This table collects calculated band gaps for 7 crystals that contain oxygen, obtained with AM05 in SIESTA 5.4.2. Before these calculations, the structures were relaxed with a different method, PBEsol. The mean atomic mass in the table is not a calculated result but follows directly from the formula.

| crystal | structure | band gap (eV) | mean atomic mass (u) |
|---|---|---|---|
| TaSn2BiO6 | Amm2 | 2.13 | 72.33 |
| Ba2ZrTiO6 | Fm-3m | 2.29 | 50.97 |
| Hf2SiGeO8 | I-4 | 4.44 | 48.81 |
| Zr2HfTiO8 | Immm | 2.54 | 44.73 |
| Sr3LaTaAl3O12 | Amm2 | 0.00 | 42.78 |
| CdAs2O6 | P-31m | 1.91 | 39.81 |
| ZrHfSi2O8 | C222 | 3.50 | 37.82 |

The mean atomic mass does not follow the band gap in any clear way for these crystals. Taking the 3 crystals that contain hafnium separately, their mean band gap is 3.49 eV, compared with 1.58 eV for the remaining crystals.